Crystals that contain hafnium, calculated densities of states near the Fermi level

The table lists the densities of states near the Fermi level of 11 crystals that contain hafnium, calculated with r2SCAN+SOC in the unnamed code. The crystal structures had been relaxed beforehand with r2SCAN. Unlike the other columns, the mean atomic mass follows directly from the formula.

| crystal | DOS within 0.2 eV of the Fermi level (states/eV per atom) | mean atomic mass (u) |
|---|---|---|
| Hf2Si (I4/mcm) | 0.34 | 128.35 |
| BaHfAs2 (R-3m) | 0.13 | 116.42 |
| HfTaNbC3 (Imm2) | 0.28 | 81.40 |
| ZrHf2TiN4 (P4mm) | 0.35 | 69.01 |
| Zr2HfNb2N5 (R3m) | 0.34 | 61.68 |
| Y4HfN5 (I4/m) | 0.14 | 60.41 |
| HfTi2RuN4 (P4mm) | 0.49 | 53.92 |
| HfTi2MoN4 (P4mm) | 0.48 | 53.28 |
| ZrHfTi2N4 (P4mm) | 0.39 | 52.68 |
| HfTi3CN3 (P4mm) | 0.35 | 47.02 |
| HfTi4N5 (R-3m) | 0.41 | 44.00 |

At 0.49 states/eV per atom, the density of states near the Fermi level of HfTi2RuN4 is the highest in the set. That of BaHfAs2, 0.13 states/eV per atom, is the lowest. The density of states near the Fermi level is mostly lower where the mean atomic mass is higher, though not in every case. HfTi2RuN4 and HfTi3CN3 run against this tendency: HfTi2RuN4 has the higher mean atomic mass (53.92 u against 47.02 u), yet its density of states near the Fermi level is higher (0.49 states/eV per atom against 0.35 states/eV per atom). The tendency also fails for Hf2Si relative to Y4HfN5. With a higher mean atomic mass of 128.35 u compared with 60.41 u, Hf2Si nevertheless shows a higher density of states near the Fermi level, 0.34 states/eV per atom against 0.14 states/eV per atom. The mean density of states near the Fermi level is 0.41 states/eV per atom among the 6 crystals that contain titanium and 0.25 states/eV per atom among the others. Some of these crystals exist only on paper, and calculations of this type do not tell whether all of them can be made.